### Crystals of four elements and their degree of spin polarisation near the Fermi level, maximum atomic spin moment and density of states near the Fermi level

For 8 crystals of four elements, the degree of spin polarisation near the Fermi level, maximum atomic spin moment and density of states near the Fermi level were calculated with PBE. The calculations were run in VASP, and the results are collected in the table below. The structures were not relaxed at the level used here. They were relaxed beforehand with PBEsol. The mean atomic mass requires no calculation of the crystal. It is fixed by the composition.

| crystal | structure | mean atomic mass (u) | degree of spin polarisation (%) | max. spin moment of an atom (μB) | DOS within 0.2 eV of the Fermi level (states/eV per atom) |
|---|---|---|---|---|---|
| Sr2NbRuO6 | C2/m | 46.52 | 84.91 | 0.778 | 0.3 |
| VCdSeO2 | P4/mmm | 54.86 | 68.33 | 0.830 | 0.3 |
| Mn3In2Co3N2 | Pmmm | 59.93 | 19.56 | 1.665 | 0.9 |
| Co3PtSiS2 | R-3m | 66.30 | 1.61 | 0.726 | 0.7 |
| KMnRuAs2 | I-4m2 | 68.99 | 48.23 | 2.612 | 0.5 |
| CoCu2SnSe4 | I-42m | 77.58 | 32.82 | 1.866 | 0.4 |
| Fe2Co4GePb | P4/mmm | 78.41 | 34.57 | 2.803 | 0.7 |
| MnGaSe2I | P2/m | 81.90 | 13.70 | 4.086 | 0.3 |

In general, the mean atomic mass rises with the maximum atomic spin moment, though not in every case. VCdSeO2 and Co3PtSiS2 run against this tendency. VCdSeO2 has the larger maximum atomic spin moment (0.830 μB against 0.726 μB), yet its mean atomic mass is lower (54.86 u against 66.30 u). The maximum atomic spin moment ranges from 0.726 μB for Co3PtSiS2 to 4.086 μB for MnGaSe2I.